For 6 point defects in crystals that contain boron the table gives maximum gap near the Fermi level and distance to the site's neighbours, each value calculated at the PBE+D3(BJ) level with VASP.

| crystal | crystal structure | defect | max. gap near the Fermi level (eV) | mean distance to neighbours (Å) |
|---|---|---|---|---|
| ScB3N4 | Imm2 | 8.33% Si | 0.347 | 1.69 |
| GaB3P2N2 | Cm | S-doped, cell of 32 atoms | 0.455 | 1.90 |
| AlBPN | P-6m2 | 8.33% Ti, +1.5% biaxial strain in the (0001) plane | 0.624 | 1.90 |
| B3PN2 | R32 | Si-doped, cell of 36 atoms | 0.634 | 2.10 |
| AlBN2 | Cm | 11.1% Zn | 2.960 | 1.96 |
| BN | I-4m2 | 12.5% Si, −2% biaxial strain in the (001) plane | 3.433 | 1.67 |

As far as this table goes, the distance to the site's neighbours and the maximum gap near the Fermi level have no clear connection. Si-doped B3PN2 comes out with the largest distance to the site's neighbours in the table, 2.10 Å, while BN with 12.5% Si has the smallest, 1.67 Å. If you split the table, the 3 crystals that contain phosphorus come to a mean distance to the site's neighbours of 1.97 Å, and the rest to 1.77 Å.